For this report I calculated the mean nearest-neighbour distance and density of 16 crystals that contain arsenic with vdW-DF-cx, using SIESTA 5.4.2, and the results are collected in the table. I added the mean atomic mass for comparison. It is taken from the formula and is not an output of the calculations.

\begin{tabular}{lrrrr}
\hline
crystal & structure & mean nearest-neighbour distance (Å) & density (g/cm³) & mean atomic mass (u) \\
\hline
BiAsTe2 & P3m1 & 2.982 & 7.2 & 134.78 \\
In2SbAs & P-4m2 & 2.724 & 5.5 & 106.58 \\
Zn2Pb2As3P & C2 & 2.494 & 6.2 & 100.11 \\
In4As3P & P-43m & 2.619 & 5.2 & 89.38 \\
In4As3P & Pmm2 & 2.623 & 5.2 & 89.38 \\
GaInAs2 & P3m1 & 2.548 & 5.3 & 83.60 \\
GaInAs2 & R3m & 2.531 & 5.3 & 83.60 \\
Al2In4Sb2AsP3 & Cm & 2.542 & 4.7 & 77.05 \\
In6AsP5 & R3 & 2.578 & 4.8 & 76.56 \\
Ga2CdSiAs4 & I-42m & 2.448 & 5.0 & 72.45 \\
GaAs & zinc blende & 2.485 & 5.1 & 72.32 \\
As4SeS & Pc & 2.442 & 5.1 & 68.45 \\
Al8Sb3As5 & Cm & 2.515 & 3.9 & 59.73 \\
BeSiAs2 & R3m & 2.280 & 4.0 & 46.74 \\
GaBAsN & P-6m2 & 1.916 & 4.3 & 42.37 \\
Al3AsPN & P3m1 & 2.168 & 3.1 & 33.47 \\
\hline
\end{tabular}

As far as I can see, the mean atomic mass tends to be higher where the density is higher, with some exceptions. For As4SeS and Al2In4Sb2AsP3, the relation is reversed. The density of As4SeS is higher (5.1 g/cm³ against 4.7 g/cm³), but its mean atomic mass is lower (68.45 u against 77.05 u). At first it seemed odd to me that Al2In4Sb2AsP3 is less dense than As4SeS while having heavier atoms. The explanation is that the volume per atom is 27.5 Å³ in Al2In4Sb2AsP3 against 22.4 Å³ in As4SeS, and density is mean atomic mass divided by volume per atom. I split the table into the 3 crystals that contain aluminium and the rest. The first group has a mean density of 3.9 g/cm³, the second one of 5.2 g/cm³. I found the highest density for BiAsTe2, at 7.2 g/cm³, while the lowest belongs to Al3AsPN, at 3.1 g/cm³.